Computed volume per atom and density across crystals that contain tungsten

For 11 crystals that contain tungsten, I calculated volume per atom and density with SOGGA in VASP, and the table collects them. Mean atomic masses are taken from the formulas rather than calculated.

```
crystal   structure  mean atomic mass (u)  volume per atom (Å³)  density (g/cm³)
WS3       ReO3 type                  70.0                  24.8            4.696
W2S5O        I4/mmm                  68.0                  22.5            5.019
AlWS4          Cmmm                  56.5                  18.4            5.109
AlWSe2S2       Cmmm                  72.1                  19.9            6.035
WSO2         P4/mmm                  62.0                  16.9            6.097
WO3          P6/mmm                  58.0                  15.0            6.406
AlWSe4         Cmmm                  87.8                  21.6            6.759
WSiO4        I4_1md                  46.0                   9.4            8.140
WO2          rutile                  71.9                  10.9           10.921
Al3Ru3W2      P-6m2                  94.0                  14.2           10.996
Pt3Ru3W2      P-6m2                 157.0                  14.2           18.303
```

WS3 has the largest volume per atom here (24.8 Å³), and WSiO4 the smallest (9.4 Å³). Crystals with a higher density mostly have a smaller volume per atom, though not in every case. Not every crystal follows the trend. For Pt3Ru3W2 the density is 18.303 g/cm³, higher than the 8.140 g/cm³ of WSiO4, and still its volume per atom (14.2 Å³) is larger than that of WSiO4 (9.4 Å³). The reason Pt3Ru3W2 is denser than WSiO4 despite its larger volume per atom is the mean atomic mass, 157.0 u for Pt3Ru3W2 against 46.0 u for WSiO4. Since density is that mass divided by the volume per atom, this difference outweighs the larger volume. Splitting the table, the 5 crystals that contain sulfur average 20.5 Å³ in volume per atom, and the others 14.2 Å³.